# Maximum atomic spin moment, density and mean nearest-neighbour distance of crystals of space group P-6

Using PBE in VASP 6.6.1, we computed the maximum atomic spin moment, density and mean nearest-neighbour distance of 10 crystals of space group P-6. The table summarizes what came out.

| crystal | max. spin moment of an atom (μB) | density (g/cm³) | mean nearest-neighbour distance (Å) |
|---|---|---|---|
| Ba2MnS3 | 4.19 | 3.21 | 2.5798 |
| Ba2CuS3 | 0.33 | 3.38 | 2.5055 |
| LaCeCl6 | 0.98 | 3.79 | 2.9312 |
| Ti3Co3Si2Ge | 0.12 | 6.26 | 2.4210 |
| Mn3Co3As2P | 3.00 | 7.79 | 2.3248 |
| Fe6As2P | 2.28 | 7.85 | 2.3000 |
| Y2Ni12As7 | 0.00 | 7.99 | 2.4068 |
| Pd3Ru3Si2Ge | 0.27 | 9.55 | 2.4641 |
| CrWO2 | 3.31 | 10.06 | 2.0409 |
| Ta2CrN3 | 1.49 | 11.68 | 2.0585 |

Sorting by mean nearest-neighbour distance and by density gives broadly opposite orders, since crystals with a larger mean nearest-neighbour distance tend to have a lower density. Pd3Ru3Si2Ge and Mn3Co3As2P go against this tendency. The mean nearest-neighbour distance of Pd3Ru3Si2Ge (2.4641 Å) is larger than that of Mn3Co3As2P (2.3248 Å), yet its density (9.55 g/cm³) is higher than the density of Mn3Co3As2P (7.79 g/cm³). The density spans a range from 3.21 g/cm³ for Ba2MnS3 up to 11.68 g/cm³ for Ta2CrN3.